### Table of mean nearest-neighbour distance and density for a set of crystals that contain tungsten

The table below lists the mean nearest-neighbour distance and density of 9 crystals that contain tungsten, as calculated with PET-OMAD-S+D3(BJ) in UPET 0.3.1. The mean atomic mass listed in the table is not a result of the calculations but follows directly from the chemical formula.

```
crystal,structure,mean nearest-neighbour distance (Å),density (g/cm³),mean atomic mass (u)
W2Mo2Se7S,P3m1,2.49,8.6,95.4
Ba2MgWO6,Fm-3m,2.12,7.4,57.9
LiInW2O8,P2,1.88,7.5,51.5
HfWO5,I4mm,1.86,5.5,63.2
WMoSe4,P-6m2,2.51,8.8,99.3
W4Se3S5,P3m1,2.42,9.0,94.4
GaWBiO6,P312,1.98,8.3,62.1
W3MoO8,P-6m2,2.03,9.5,64.6
W4Te3Se5,P3m1,2.56,10.3,126.1
```

Of the crystals in the table, W4Te3Se5 has the highest density, at 10.3 g/cm³, and HfWO5 the lowest, at 5.5 g/cm³. A higher density is, for the most part, accompanied by a higher mean atomic mass.

The comparison of LiInW2O8 with HfWO5 runs against this tendency. Although the density of LiInW2O8 is higher, at 7.5 g/cm³ compared with 5.5 g/cm³, its mean atomic mass of 51.5 u is lower than the 63.2 u of HfWO5. The lower density of HfWO5 relative to LiInW2O8, despite its heavier atoms, is explained by its volume per atom of 19.010 Å³, compared with 11.353 Å³ for LiInW2O8. A distinction can be drawn between the 4 crystals that contain selenium, with a mean density of 9.2 g/cm³, and the rest, with 7.6 g/cm³.